**Formation energy and elastic constant C44 of crystals that contain tellurium**

Below are formation energy and elastic constant C44 of 12 crystals that contain tellurium. We calculated them with MACE at the MACE-MPA-0 level.

```
crystal                formation energy (eV/atom)  C44 (GPa)
CdSiTeC (P3m1)                             0.5930         11
Cu3PTe4 (I-42m)                           -0.0364         19
Ni4Te3Se (P-6m2)                          -0.2047         20
CdHgTeS (P-4m2)                           -0.3310         18
Be3CdTe2S2 (R3m)                          -0.5107         24
Sc6TiTe2 (P-62m)                          -0.5242         41
LiAgTe (half-Heusler)                     -0.5807         18
Cs2K3CuTeO2 (P-4m2)                       -1.0938          6
Mg6TeS5 (P3m1)                            -1.3101         14
KLuTe2 (R-3m)                             -1.3784         16
BaTe (rock salt)                          -1.8136         13
Sr5TeSe4 (I4/m)                           -1.9999         21
```

The highest formation energy in the table belongs to CdSiTeC, at 0.5930 eV/atom. The lowest belongs to Sr5TeSe4, at -1.9999 eV/atom. Sorting by elastic constant C44 does not bring any clear order into the formation energy. The 3 crystals that contain cadmium have a mean formation energy of -0.0829 eV/atom. The others average -0.9935 eV/atom.